Data memo: degree of spin polarisation near the Fermi level, lattice parameter c and mean nearest-neighbour distance of crystals of the NiAs type that contain cobalt

For each of 6 crystals of the NiAs type that contain cobalt, the degree of spin polarisation near the Fermi level, lattice parameter c and mean nearest-neighbour distance were calculated with PBEsol using VASP 6.6.1 and are given in the table below.

```
crystal,degree of spin polarisation (%),c (Å),mean nearest-neighbour distance (Å)
AlCo,23,7.6523,2.4610
CoNi,70,8.0128,2.4455
CoRu,15,8.1701,2.5348
CoPd,74,8.4100,2.5993
CoPt,65,8.4342,2.6139
CoAg,74,8.9181,2.6695
```

As a rule, the mean nearest-neighbour distance is larger for the crystals whose lattice parameter c is larger. One exception is CoNi against AlCo: CoNi has the larger lattice parameter c (8.0128 Å against 7.6523 Å), yet its mean nearest-neighbour distance is smaller (2.4455 Å against 2.4610 Å).